Below are the lattice parameter a and shear modulus for 13 crystals of space group I4_1/a. All values are my own calculations, done with PET-OMAD-S in UPET.

| crystal | a (Å) | shear modulus (GPa) |
|---|---|---|
| RbTcO4 | 5.82 | 8.4 |
| WPbSe4 | 6.42 | 9.6 |
| KTcO4 | 5.66 | 10.7 |
| NaIO4 | 5.38 | 11.8 |
| WPbS4 | 6.18 | 12.3 |
| CaMoS4 | 6.08 | 14.8 |
| MoPbO4 | 5.43 | 24.8 |
| CaWO4 | 5.22 | 28.4 |
| BiPO4 | 4.91 | 37.1 |
| BiAsO4 | 5.12 | 44.0 |
| YAsO4 | 5.01 | 63.4 |
| ZrGeO4 | 4.87 | 89.5 |
| HfSiO4 | 4.71 | 113.9 |

Sorting by lattice parameter a roughly reverses the order by shear modulus, since larger lattice parameters a tend to come with lower shear moduli. WPbS4 and RbTcO4 go against this. WPbS4 has the larger lattice parameter a of the two, 6.18 Å compared with 5.82 Å, but its shear modulus, 12.3 GPa, is higher than the 8.4 GPa of RbTcO4.

Likewise, CaMoS4 does not follow the trend when set against KTcO4: with 6.08 Å its lattice parameter a is larger than the 5.66 Å of KTcO4, and still its shear modulus is higher (14.8 GPa vs. 10.7 GPa). Among the entries, 10 crystals contain oxygen. Their mean shear modulus is 43.2 GPa, while the others average 12.2 GPa. The shear modulus ranges from 8.4 GPa for RbTcO4 to 113.9 GPa for HfSiO4.